Calculated volume per atom, Poisson's ratio and Young's modulus of crystals of space group C2/m

Below are 16 crystals of space group C2/m with their volume per atom, Poisson's ratio and Young's modulus. Each value was computed in SevenNet 0.13.0 at the SevenNet-0+D3(BJ) level. These results say nothing about whether each crystal can be made. Some of the crystals are only known on paper.

| crystal | volume per atom (Å³) | Poisson's ratio | Young's modulus (GPa) |
|---|---|---|---|
| Sc5AlN6 | 10.685 | 0.2788 | 297.3 |
| BaSi2O5 | 11.297 | 0.2727 | 186.0 |
| ScAlO3 | 11.328 | 0.2982 | 181.2 |
| Y2ScAlO6 | 11.369 | 0.3249 | 179.5 |
| ScGaO3 | 11.914 | 0.3166 | 156.2 |
| AlGaCu2O4 | 10.534 | 0.3468 | 156.0 |
| LiLa4GaO8 | 13.353 | 0.2743 | 150.5 |
| MgCdH4O4 | 9.048 | 0.3010 | 64.7 |
| Hf2SnS6 | 21.723 | 0.2705 | 56.8 |
| Y2InCu3O6 | 14.912 | 0.4278 | 51.3 |
| Cd2HgF6 | 13.819 | 0.4142 | 43.7 |
| PtSn2S6 | 20.653 | 0.2975 | 40.9 |
| Sn2Se3S | 24.232 | 0.3244 | 38.7 |
| BiSbTeSe2 | 28.937 | 0.3554 | 38.4 |
| Bi2Sb2Te5Se | 31.657 | 0.3666 | 31.3 |
| GeSn2Se6 | 24.715 | 0.3050 | 28.5 |

Top of the range in Young's modulus: Sc5AlN6, 297.3 GPa. Bottom: GeSn2Se6, 28.5 GPa. In most cases, where the Young's modulus is higher, the volume per atom is smaller.

Not all pairs follow the trend. ScAlO3 has a higher Young's modulus than MgCdH4O4 (181.2 GPa vs. 64.7 GPa). Its volume per atom is larger, though: 11.328 Å³ vs. 9.048 Å³. Likewise, BaSi2O5 does not follow the tendency when set against AlGaCu2O4. Its Young's modulus is 186.0 GPa, while AlGaCu2O4 has 156.0 GPa. So BaSi2O5 has the higher Young's modulus. Its volume per atom of 11.297 Å³ is still larger than the 10.534 Å³ of AlGaCu2O4. Split the table by whether the crystals contain scandium. The 4 that do have a mean Young's modulus of 203.6 GPa. The others have 73.9 GPa.